For 13 crystals of space group P4/mmm that contain sulfur, the lattice parameter a and formation energy given below were calculated with SevenNet-l3i5 using SevenNet 0.13.0. The mean atomic mass is not a calculated result but follows from the chemical formula.

| crystal | a (Å) | formation energy (eV/atom) | mean atomic mass (u) |
|---|---|---|---|
| HfPbSO2 | 4.1236 | -2.007 | 90 |
| CaYAsS | 4.0823 | -1.806 | 59 |
| Mg3ZnS4 | 3.6814 | -1.184 | 33 |
| CaCuS2 | 4.6258 | -0.995 | 42 |
| Mg2ZnCdS4 | 5.2930 | -0.932 | 44 |
| MgCdS2 | 3.8127 | -0.931 | 50 |
| BaCaW2S6 | 4.7066 | -0.815 | 74 |
| Mg3Ag2P2S | 3.9064 | -0.516 | 48 |
| Cd6TeSe2S3 | 4.0548 | -0.430 | 88 |
| Pb2TeS | 4.4741 | -0.402 | 144 |
| Sn2TeS | 4.3407 | -0.275 | 99 |
| Ge6TeSe2S3 | 3.9886 | -0.139 | 68 |
| Ge2TeS | 4.0710 | -0.062 | 76 |

Here lattice parameter a gives no clear indication of mean atomic mass. The lattice parameter a ranges from 3.6814 Å for Mg3ZnS4 to 5.2930 Å for Mg2ZnCdS4. Such calculations leave open whether every one of these crystals can be made, and some are known only on paper.